This log entry collects the formation energy, maximum zone-centre phonon frequency without LO shift and mean nearest-neighbour distance of 9 crystals of space group I-42m, calculated at the PET-OMat-S level in UPET 0.3.1. For reference, the mean atomic mass is read off the formula rather than calculated.

```
crystal	formation energy (eV/atom)	mean atomic mass (u)	max. phonon at Γ, no LO shift (cm⁻¹)	mean nearest-neighbour distance (Å)
AlAuHg2S4	-0.37	94	395	2.3960
HfCoCu2Se4	-0.44	85	224	2.4367
MgGa2Se4	-0.77	69	273	2.4836
Ca2GaCuSe4	-1.04	66	230	2.5689
Ga3SbP4	-0.11	57	349	2.4367
BeAl2SiAs4	-0.32	49	506	2.3563
Cr3P	-0.33	47	482	2.2917
AlFe6PN2	-0.27	42	626	1.9906
MgCu2SiS4	-0.71	38	486	2.2365
```

Of all entries, Ca2GaCuSe4 comes out with the largest mean nearest-neighbour distance (2.5689 Å) and AlFe6PN2 with the smallest mean nearest-neighbour distance (1.9906 Å). Crystals with a higher maximum zone-centre phonon frequency without LO shift tend to have a smaller mean nearest-neighbour distance, though not in every case. Not every pair follows the tendency. The maximum zone-centre phonon frequency without LO shift of MgGa2Se4 is higher than that of HfCoCu2Se4 (273 cm⁻¹ versus 224 cm⁻¹), while its mean nearest-neighbour distance of 2.4836 Å is larger than the 2.4367 Å of HfCoCu2Se4.